The minimum direct gaps given here for 11 crystals of space group C2/m were obtained by calculation, using PBEsol as implemented in FLEUR. All crystal structures in this set come from an earlier relaxation with PBE. The mean atomic mass needs no calculation. It is given by the formula of each crystal.

```
crystal     mean atomic mass (u)  minimum direct gap (eV)
GePbBr4                    99.91                      2.2
Ge6Te3Se2S                 84.05                      0.2
Mg5Te3Se2                  66.23                      0.9
Na2LaLuS4                  61.01                      2.4
La4Y2O9                    58.50                      3.9
ZnSnO3                     46.42                      0.6
Sr2TiSnO6                  43.78                      2.8
Sc4InN5                    36.47                      1.3
Si3SnO8                    27.58                      3.0
Al2O3                      20.39                      4.6
Na3HF2                     18.00                      4.1
```

The largest minimum direct gap in the table belongs to Al2O3, at 4.6 eV. The smallest belongs to Ge6Te3Se2S, at 0.2 eV. In most cases, a crystal whose minimum direct gap is larger has a mean atomic mass that is lower, although there are exceptions. Compare GePbBr4 with ZnSnO3. Although GePbBr4 has the larger minimum direct gap (2.2 eV, against 0.6 eV for ZnSnO3), its mean atomic mass of 99.91 u is higher than the 46.42 u of ZnSnO3.